**Summary of band gap and mean nearest-neighbour distance for sheets that contain nitrogen**

The table below lists the band gap and mean nearest-neighbour distance of 11 sheets that contain nitrogen. All values were calculated with PBE in VASP.

```
crystal  band gap (eV)  mean nearest-neighbour distance (Å)
Al2BN3             3.2                                 1.58
AlN                2.9                                 1.80
GaAl3N4            2.8                                 1.81
Al2NCl             2.5                                 1.95
SbN                1.8                                 2.11
SnBrN              1.3                                 2.36
HfIN               1.0                                 2.45
Zn2NCl             0.5                                 2.07
WNCl               0.0                                 2.20
WBrN               0.0                                 2.26
VBrN               0.0                                 2.17
```

The mean nearest-neighbour distance and the band gap mostly move in opposite directions. A crystal with a larger mean nearest-neighbour distance usually has a smaller band gap. Compare SnBrN and VBrN: the mean nearest-neighbour distance is larger for SnBrN (2.36 Å as opposed to 2.17 Å), yet the band gap of SnBrN is larger, at 1.3 eV against 0.0 eV. The mean band gap is 2.9 eV for the 4 crystals that contain aluminium, and 0.7 eV for all the others.